# Calculated electron affinity, ionisation energy and minimum direct gap of films with (010) faces

The table below lists the electron affinity, ionisation energy and minimum direct gap of 10 films with (010) faces, calculated with PBE+D3 in CP2K 2026.2. The atomic positions and cell parameters were fixed at the result of a preceding relaxation with PBE.

| crystal | crystal structure | film | electron affinity (eV) | ionisation energy (eV) | minimum direct gap (eV) |
|---|---|---|---|---|---|
| BaCa2F6(010) | Immm | 5.8 Å | 2.0 | 6.99 | 5.1 |
| SiO2(010) | Pna2_1 | 10.7 Å | 4.1 | 8.13 | 4.1 |
| GaInAsP(010) | Cm | 4.1 Å | 3.7 | 5.60 | 2.0 |
| Cd3HgSe2S2(010) | Cm | 10.8 Å | 4.5 | 5.71 | 1.2 |
| BaSeS(010) | Cc | 9.9 Å | 3.3 | 4.40 | 1.1 |
| CuSbS2(010) | Pnma | 9.6 Å | 4.3 | 5.04 | 1.0 |
| Bi3SbTe5Se(010) | Cm | 8.6 Å | 4.1 | 4.97 | 0.9 |
| CuBiTeSe(010) | Pmc2_1 | 4.4 Å | 3.8 | 4.60 | 0.8 |
| Ge2SnN4(010) | P2_1/m | 6.4 Å | 5.5 | 6.08 | 0.6 |
| Ag2O3(010) | Fdd2 | 12.9 Å | 6.7 | 6.93 | 0.3 |

The largest minimum direct gap in the table belongs to BaCa2F6(010) (5.1 eV), the smallest to Ag2O3(010) (0.3 eV). In general, the minimum direct gap is smaller where the electron affinity is larger, with some exceptions. The tendency does not hold for Cd3HgSe2S2(010) and CuBiTeSe(010): with 4.5 eV the electron affinity of Cd3HgSe2S2(010) is larger than the 3.8 eV of CuBiTeSe(010), while the minimum direct gap of Cd3HgSe2S2(010), 1.2 eV, is larger than that of CuBiTeSe(010), 0.8 eV.